Overview of crystals that contain oxygen with calculated shear modulus, transverse speed of sound, Poisson's ratio and volume per atom

This table gives calculated values, not measured ones: the shear modulus, transverse speed of sound, Poisson's ratio and volume per atom of 6 crystals that contain oxygen, obtained with r2SCAN+D3(BJ) in the unnamed code.

\begin{tabular}{lrrrr}
\hline
crystal & shear modulus (GPa) & transverse speed of sound (km/s) & Poisson's ratio & volume per atom (Å³) \\
\hline
ZrHfTiGeO8 (P2) & 55.0 & 3.09 & 0.37 & 12.43 \\
ScZnGaO4 (Imma) & 78.4 & 3.86 & 0.31 & 11.00 \\
Lu2O3 (R-3) & 76.8 & 2.88 & 0.26 & 14.27 \\
BaSrHfTiO6 (Pmm2) & 100.1 & 3.83 & 0.24 & 13.29 \\
Ba2TiSiO6 (Fm-3m) & 130.5 & 4.52 & 0.23 & 11.62 \\
Al2O3 (R-3) & 144.3 & 6.14 & 0.23 & 8.84 \\
\hline
\end{tabular}

- Lu2O3 has the largest volume per atom in the table, at 14.27 Å³, and Al2O3 the smallest, at 8.84 Å³.
- A larger volume per atom tends to go with a lower transverse speed of sound in this table.
- The tendency does not hold between BaSrHfTiO6 and ZrHfTiGeO8: the volume per atom is 13.29 Å³ for BaSrHfTiO6 and 12.43 Å³ for ZrHfTiGeO8, but the transverse speed of sound is 3.83 km/s for BaSrHfTiO6 and 3.09 km/s for ZrHfTiGeO8, so BaSrHfTiO6 has the higher transverse speed of sound.